For 12 crystals of space group P-3m1, the densities of states near the Fermi level given below were calculated with r2SCAN+rVV10 using VASP. All structures are those obtained by prior relaxation with PBE+D3(BJ). The column for mean atomic mass reflects the formula alone, not the calculations.

```
crystal,mean atomic mass (u),DOS within 0.2 eV of the Fermi level (states/eV per atom)
NbSeS,67.98,0.852
LiMo3Se6,76.86,0.537
LiTi3O6,24.65,0.537
Ti3AgSe6,72.53,0.423
ZrVO4,34.36,0.394
ZrTiTe4,108.25,0.346
VSn2Se6,84.69,0.334
Al2Te3,87.35,0.274
HfSnTe4,134.60,0.268
TiPt2S6,70.04,0.145
PtSnSe4,104.95,0.114
GaTlTeSe,120.17,0.098
```

The highest density of states near the Fermi level, 0.852 states/eV per atom, belongs to NbSeS, the lowest, 0.098 states/eV per atom, to GaTlTeSe. A higher mean atomic mass tends to go with a lower density of states near the Fermi level. Although the mean atomic mass of ZrTiTe4 is higher than that of TiPt2S6 (108.25 u against 70.04 u), its density of states near the Fermi level is higher (0.346 states/eV per atom against 0.145 states/eV per atom).